Calculations with PBE+U, carried out in VASP 6.6.1, gave the net spin moment per atom, volume per atom and formation energy of 11 crystals that contain sodium shown in the table. The mean atomic mass was not calculated but followed directly from the formula of each crystal.

```
crystal,structure,net moment per atom (μB),volume per atom (Å³),mean atomic mass (u),formation energy (eV/atom)
Rb2Na4Mn2O5,P4_2/mnm,0.0,18.04,35,-1.544
Na4VHgO5,Cmcm,0.0,14.43,38,-1.765
Na4MnCuF8,P4/mmm,0.4,14.36,26,-2.664
Na2MnZnF6,P4/mmm,0.0,14.11,28,-2.799
NaVCdF6,P-31c,0.2,13.99,33,-2.951
BaNa2V2O7,Cmcm,0.0,12.40,33,-2.382
Na4Fe3BiO8,R-3m,0.3,12.18,37,-1.711
Na2Mn3O7,P-1,0.8,12.04,27,-1.948
NaTiNiO4,Imma,0.1,11.75,28,-2.234
Na4Cr6TlO12,P-1,0.7,11.72,35,-2.127
Na4Fe3NiO8,R-3m,1.0,10.86,28,-1.692
```

When the crystals were compared pairwise, the one with the larger net spin moment per atom usually had the smaller volume per atom. The trend was broken by Na4MnCuF8 and BaNa2V2O7: although the net spin moment per atom was larger for Na4MnCuF8 (0.4 μB) than for BaNa2V2O7 (0.0 μB), the volume per atom of Na4MnCuF8 was larger, at 14.36 Å³ against 12.40 Å³.